### Computed mean nearest-neighbour distance and band gap for crystals that contain sodium

This entry gives the calculated mean nearest-neighbour distance and band gap for 12 crystals that contain sodium, obtained with PBE+D3 in CP2K. The mean atomic mass listed here derives from the formula and needs no calculation.

```
crystal        structure  mean nearest-neighbour distance (Å)  mean atomic mass (u)  band gap (eV)
NaLaBiI           P4/mmm                               3.2567                124.44           0.00
NaLaAsI           P4/mmm                               3.0598                 90.93           0.00
Na2AuAs             Cmcm                               2.7418                 79.47           0.28
Na2Li2SeS3          P3m1                               2.5025                 29.38           0.83
BaNa3Sr2P3          Amm2                               3.0199                 52.72           1.27
NaBiSe2            Fd-3m                               2.9842                 97.48           1.38
NaAgF2              R-3m                               2.3712                 42.21           1.44
NaLi2AgS2          P-4m2                               2.5953                 34.81           1.66
Na2HgO2           I4/mmm                               2.1484                 55.71           1.66
KNaTe       half-Heusler                               3.3774                 63.23           1.96
NaLaS2          I4_1/amd                               2.8770                 56.51           2.27
Na3Li5Se4          P-43m                               2.6799                 34.96           2.70
```

As a rule, the mean atomic mass is higher where the mean nearest-neighbour distance is larger, with some exceptions. BaNa3Sr2P3 runs against this trend. Its mean nearest-neighbour distance is larger than that of Na2AuAs (3.0199 Å against 2.7418 Å), yet its mean atomic mass is lower (52.72 u against 79.47 u). With mean nearest-neighbour distances of 3.0199 Å and 2.9842 Å, BaNa3Sr2P3 and NaBiSe2 are close in mean nearest-neighbour distance. Their mean atomic masses, 52.72 u and 97.48 u, are not. At 3.3774 Å, the mean nearest-neighbour distance of KNaTe is the largest in the table. The smallest mean nearest-neighbour distance belongs to Na2HgO2, with 2.1484 Å. The calculations leave open whether all of these crystals can be made, and some of them exist only on paper.